# Results for films with (110) faces: mean nearest-neighbour distance and work function

I've put the mean nearest-neighbour distance and work function of 16 films with (110) faces into the table below. The figures come from PBE calculations run in SIESTA.

```
crystal          crystal structure                     film  mean nearest-neighbour distance (Å)  work function (eV)
NiPtSi2(110)                     –   9 Å, Ni at the surface                                2.354                4.75
CoTe2(110)                    Pa-3                    6.7 Å                                2.530                4.68
AlNi(110)                CsCl type                    6.1 Å                                2.468                4.55
NiCu(110)                   P4/mmm                    3.5 Å                                2.422                4.73
AlCoPtIr(110)                    –   8 Å, Pt at the surface                                2.513                5.28
Ta2Al3Ru5(110)                   –  11 Å, Ta at the surface                                2.595                4.55
AlRu(110)                CsCl type                    6.3 Å                                2.589                4.57
MnNiSb(110)           half-Heusler                    8.4 Å                                2.496                4.22
Li(110)                        fcc                    9.2 Å                                3.007                2.41
In(110)                        bcc                    5.4 Å                                3.313                3.78
NiPt2IrSi4(110)                  –   9 Å, Ir at the surface                                2.361                4.92
CoNiPt2Si4(110)                  –   9 Å, Co at the surface                                2.336                4.83
NiRuGe2(110)                P4/mmm                    4.3 Å                                2.547                4.63
V2ZnAl(110)                 P4/mmm                    3.7 Å                                2.543                3.50
AlCu(110)                   P4/mmm                    6.2 Å                                2.607                4.25
NiRu(110)                   P4/mmm                    9.2 Å                                2.528                4.50
```

There is a general tendency for the mean nearest-neighbour distance to be smaller where the work function is larger. There are exceptions, such as AlRu(110) compared with MnNiSb(110). The work function is larger for AlRu(110), at 4.57 eV rather than 4.22 eV, and yet the mean nearest-neighbour distance is larger, at 2.589 Å rather than 2.496 Å. CoTe2(110) is another exception: its work function is larger than that of AlNi(110) (4.68 eV against 4.55 eV), yet its mean nearest-neighbour distance is larger (2.530 Å against 2.468 Å). Averaged over the 4 crystals that contain platinum, the work function is 4.95 eV. For the others it is 4.20 eV. Of all the crystals here, AlCoPtIr(110) has the largest work function (5.28 eV) and Li(110) the smallest (2.41 eV).